# Computed values for point defects in crystals that contain germanium: maximum gap near the Fermi level, distance to the site's neighbours and change in volume per atom

The table summarizes PBEsol results from Quantum ESPRESSO 7.5 for the maximum gap near the Fermi level, distance to the site's neighbours and change in volume per atom of 7 point defects in crystals that contain germanium.

| crystal | crystal structure | defect | max. gap near the Fermi level (eV) | mean distance to neighbours (Å) | change in volume (%) |
|---|---|---|---|---|---|
| SiGeO4 | Cm | 25% B | 4.27 | 1.463 | -6.3 |
| Na2GeO3 | Cmc2_1 | B-doped, cell of 36 atoms | 2.25 | 1.486 | -2.8 |
| GeO2 | Pbcn | Si-doped, cell of 24 atoms | 2.26 | 1.812 | -2.2 |
| Si3Ge3N8 | Imm2 | Sb-doped, cell of 28 atoms | 1.84 | 2.076 | 3.7 |
| Zn2SiGeN4 | Pc | 6.25% S | 2.30 | 2.257 | 4.8 |
| Ge3N4 | Fd-3m | S-doped, cell of 28 atoms | 0.63 | 2.316 | 4.9 |
| Si3GeO8 | P2/m | 12.5% P | 0.37 | 2.398 | 37.1 |

The largest distance to the site's neighbours in the table belongs to Si3GeO8 with 12.5% P (2.398 Å), and the smallest to SiGeO4 with 25% B (1.463 Å). If we arrange the table by change in volume per atom, the distance to the site's neighbours values fall into exactly the same sequence. Of the crystals in the table, 4 contain oxygen. Their mean distance to the site's neighbours is 1.790 Å, against 2.216 Å for the others.